For 14 crystals of four elements the calculated mean nearest-neighbour distance and density are given below. The calculations used PET-OMat-S and were run in UPET. The mean atomic masses were worked out from the formulas alone. It should be kept in mind that calculations like these do not show which of the crystals can be made. Some have so far been described only on paper.

```json
[
  {"crystal": "Rb2CaMgF6", "structure": "Fm-3m", "mean nearest-neighbour distance (Å)": 2.265, "mean atomic mass (u)": 34.93, "density (g/cm³)": 3.62},
  {"crystal": "ScAl2GaO6", "structure": "P-3m1", "mean nearest-neighbour distance (Å)": 1.921, "mean atomic mass (u)": 26.46, "density (g/cm³)": 4.28},
  {"crystal": "Zn2GeSnAs4", "structure": "I-42m", "mean nearest-neighbour distance (Å)": 2.504, "mean atomic mass (u)": 77.72, "density (g/cm³)": 5.19},
  {"crystal": "Ba3SrNb2O9", "structure": "P6_3/mmc", "mean nearest-neighbour distance (Å)": 2.188, "mean atomic mass (u)": 55.29, "density (g/cm³)": 5.31},
  {"crystal": "MgCd3Cu2O6", "structure": "P3m1", "mean nearest-neighbour distance (Å)": 2.074, "mean atomic mass (u)": 48.72, "density (g/cm³)": 5.77},
  {"crystal": "KLaSn2O6", "structure": "Amm2", "mean nearest-neighbour distance (Å)": 2.207, "mean atomic mass (u)": 51.14, "density (g/cm³)": 6.11},
  {"crystal": "SrYCo4C4", "structure": "F222", "mean nearest-neighbour distance (Å)": 2.084, "mean atomic mass (u)": 46.03, "density (g/cm³)": 6.59},
  {"crystal": "MnAlInNi", "structure": "P4mm", "mean nearest-neighbour distance (Å)": 2.582, "mean atomic mass (u)": 63.86, "density (g/cm³)": 7.35},
  {"crystal": "ZrHfSn2O8", "structure": "P422", "mean nearest-neighbour distance (Å)": 2.052, "mean atomic mass (u)": 52.93, "density (g/cm³)": 7.64},
  {"crystal": "Pb4Te2SeS", "structure": "Pmmm", "mean nearest-neighbour distance (Å)": 3.158, "mean atomic mass (u)": 149.38, "density (g/cm³)": 7.70},
  {"crystal": "Ta2NbCrP4", "structure": "Pmm2", "mean nearest-neighbour distance (Å)": 2.459, "mean atomic mass (u)": 78.84, "density (g/cm³)": 8.62},
  {"crystal": "NbW2Si5Ge", "structure": "Cm", "mean nearest-neighbour distance (Å)": 2.644, "mean atomic mass (u)": 74.85, "density (g/cm³)": 8.67},
  {"crystal": "TaNbVC3", "structure": "P-6", "mean nearest-neighbour distance (Å)": 2.119, "mean atomic mass (u)": 60.14, "density (g/cm³)": 8.75},
  {"crystal": "Ta5Cr3Al2C6", "structure": "P3m1", "mean nearest-neighbour distance (Å)": 2.221, "mean atomic mass (u)": 74.17, "density (g/cm³)": 10.30}
]
```

There is a tendency for mean nearest-neighbour distance and mean atomic mass to go up together, with some exceptions. Rb2CaMgF6 and ZrHfSn2O8 go against this tendency. Rb2CaMgF6 has the larger mean nearest-neighbour distance (2.265 Å against 2.052 Å), yet its mean atomic mass is lower (34.93 u against 52.93 u).